Calculated density and mean nearest-neighbour distance for a set of crystals of space group F-43m

The table below lists the density and mean nearest-neighbour distance of 11 crystals of space group F-43m, calculated with PBEsol in VASP 6.6.1.

```
crystal,density (g/cm³),mean nearest-neighbour distance (Å)
Zn8SeS6O,4.5,2.227
HfTeS,7.0,2.641
Li2TlAu,9.9,2.829
NaLaTiTaO6,6.7,2.119
Ni5CuO8,6.2,1.907
ZrHfFe4,10.0,2.575
CaZrIr4,14.7,2.768
ZrNi4Pd,9.6,2.496
CaTaFe4,9.0,2.566
BaSrZrHfO6,6.9,2.238
NaLaTaFeO6,7.3,2.053
```

On the whole, the larger the mean nearest-neighbour distance, the higher the density. Compare HfTeS and ZrNi4Pd. The mean nearest-neighbour distance of HfTeS (2.641 Å) is larger than that of ZrNi4Pd (2.496 Å), but the density of HfTeS (7.0 g/cm³) is lower than that of ZrNi4Pd (9.6 g/cm³). Of all the crystals in the table, Li2TlAu has the largest mean nearest-neighbour distance (2.829 Å) and Ni5CuO8 has the smallest mean nearest-neighbour distance (1.907 Å).